Computed values of lattice parameter a, density and formation energy in crystals of space group Fm-3m that contain oxygen

SevenNet 0.13.0 was used with SevenNet-l3i5 to calculate lattice parameter a, density and formation energy. The calculations cover 7 crystals of space group Fm-3m that contain oxygen. The table below gives the results. The mean atomic mass is fixed by the composition. The calculations play no part in it.

| crystal | mean atomic mass (u) | a (Å) | density (g/cm³) | formation energy (eV/atom) |
|---|---|---|---|---|
| HfSnPb2O6 | 80.8 | 8.28 | 9.455 | -1.9683 |
| ZrNbPb2O6 | 69.5 | 8.32 | 8.004 | -2.1516 |
| Ca2ScReO6 | 40.7 | 8.01 | 5.269 | -2.5542 |
| Sr2TiSnO6 | 43.8 | 8.06 | 5.562 | -2.6657 |
| Sr2ZrSnO6 | 48.1 | 8.31 | 5.577 | -2.7089 |
| Sr2HfSnO6 | 56.8 | 8.25 | 6.723 | -2.7899 |
| Ca2ZrHfO6 | 44.6 | 8.27 | 5.242 | -3.1557 |

The largest lattice parameter a in the table is that of ZrNbPb2O6, 8.32 Å. The smallest is that of Ca2ScReO6, 8.01 Å. Sorting by mean atomic mass gives a rough picture of the lattice parameter a. Crystals with a higher mean atomic mass mostly also have a larger lattice parameter a. HfSnPb2O6 and ZrNbPb2O6 are an example of an exception. Although the mean atomic mass of HfSnPb2O6 is higher, at 80.8 u against 69.5 u, its lattice parameter a is smaller, at 8.28 Å against 8.32 Å. Along the series Sr2TiSnO6 8.06 Å, Sr2ZrSnO6 8.31 Å, Sr2HfSnO6 8.25 Å, one element is replaced by a heavier member of its group. The lattice parameter a changes direction within the series.